The table below gives work function and density of states near the Fermi level for 8 films with (311) faces, calculated with LDA using VASP. All crystal structures were first relaxed with PBEsol, and the calculations were then done on those structures.

```
crystal        crystal structure                     film  work function (eV)  DOS within 0.2 eV of the Fermi level (states/eV per atom)
Al3InPt2(311)                  –   7 Å, In at the surface                4.58                                                       0.54
Pd(311)                        –  10 Å, Pd at the surface                5.34                                                       2.15
Cu2Pd7(311)                    –  10 Å, Cu at the surface                5.16                                                       1.66
Co2Pd7(311)                    –  10 Å, Co at the surface                4.94                                                       1.62
Al3NiPt2(311)                  –   7 Å, Ni at the surface                4.53                                                       0.44
Fe2Pd7(311)                    –  10 Å, Fe at the surface                4.60                                                       1.21
Al2Pt(311)                     –   7 Å, Al at the surface                4.69                                                       0.54
AlNi3(311)            Cu3Au type                    6.4 Å                4.82                                                       1.18
```

Across the table, a higher density of states near the Fermi level tends to go with a larger work function. Fe2Pd7(311) and Al2Pt(311) go against this tendency. Fe2Pd7(311) has the higher density of states near the Fermi level of the two (1.21 states/eV per atom against 0.54 states/eV per atom), yet its work function (4.60 eV) is smaller than that of Al2Pt(311) (4.69 eV).